**Calculated formation energy, band gap and effective electron mass of crystals that contain zinc**

Below are 15 crystals that contain zinc. Their formation energy, band gap and effective electron mass come from r2SCAN calculations run in VASP 6.6.1. The column for mean atomic mass is taken from the formula alone.

<table>
<tr><th>crystal</th><th>structure</th><th>formation energy (eV/atom)</th><th>band gap (eV)</th><th>mean atomic mass (u)</th><th>electron mass (mₑ)</th></tr>
<tr><td>Zn2Cd3HgTe6</td><td>Cm</td><td>-0.4830</td><td>0.82</td><td>119.5</td><td>0.08</td></tr>
<tr><td>Zn2AlCuTe4</td><td>Ama2</td><td>-0.4848</td><td>1.06</td><td>91.5</td><td>0.17</td></tr>
<tr><td>Zn5Te3Se2</td><td>R3m</td><td>-0.6495</td><td>1.04</td><td>86.8</td><td>0.13</td></tr>
<tr><td>ZnCd2HgS4</td><td>Pc</td><td>-0.6786</td><td>1.11</td><td>77.4</td><td>0.13</td></tr>
<tr><td>ZnCd2S3</td><td>Imm2</td><td>-0.8471</td><td>1.77</td><td>64.4</td><td>0.17</td></tr>
<tr><td>MgZnCd2Se4</td><td>P1</td><td>-0.9395</td><td>1.56</td><td>78.8</td><td>0.13</td></tr>
<tr><td>ZnAgPO4</td><td>I-4</td><td>-1.8142</td><td>2.13</td><td>38.3</td><td>0.45</td></tr>
<tr><td>Zn4SiSnO8</td><td>F-43m</td><td>-1.8925</td><td>2.01</td><td>38.3</td><td>0.27</td></tr>
<tr><td>MgZnO2</td><td>Pmc2_1</td><td>-2.2990</td><td>2.65</td><td>30.4</td><td>0.30</td></tr>
<tr><td>ZnSiO3</td><td>Imm2</td><td>-2.3222</td><td>3.25</td><td>28.3</td><td>0.36</td></tr>
<tr><td>CaZnO2</td><td>I4_1/amd</td><td>-2.3687</td><td>3.01</td><td>34.4</td><td>0.35</td></tr>
<tr><td>ZrZnO3</td><td>I4/mcm</td><td>-2.4685</td><td>1.09</td><td>40.9</td><td>0.28</td></tr>
<tr><td>ZnPbF4</td><td>Cmc2_1</td><td>-2.5914</td><td>4.95</td><td>58.1</td><td>0.86</td></tr>
<tr><td>Ca3ZnO4</td><td>R-3m</td><td>-2.7856</td><td>3.80</td><td>31.2</td><td>0.49</td></tr>
<tr><td>Hf2ZnO5</td><td>Cmcm</td><td>-3.2823</td><td>4.56</td><td>62.8</td><td>0.49</td></tr>
</table>

Of the crystals in the table, ZnPbF4 has the largest effective electron mass, 0.86 mₑ, and Zn2Cd3HgTe6 the smallest, 0.08 mₑ. As a tendency, the crystals with the larger effective electron masses are also those with the larger band gaps, with some exceptions. One case against the tendency: Zn2AlCuTe4 has an effective electron mass of 0.17 mₑ and MgZnCd2Se4 one of 0.13 mₑ, but the band gap of Zn2AlCuTe4 (1.06 eV) is smaller than that of MgZnCd2Se4 (1.56 eV). Split by whether they contain cadmium, the crystals give mean effective electron masses of 0.13 mₑ (the 4 that do) and 0.38 mₑ (the rest).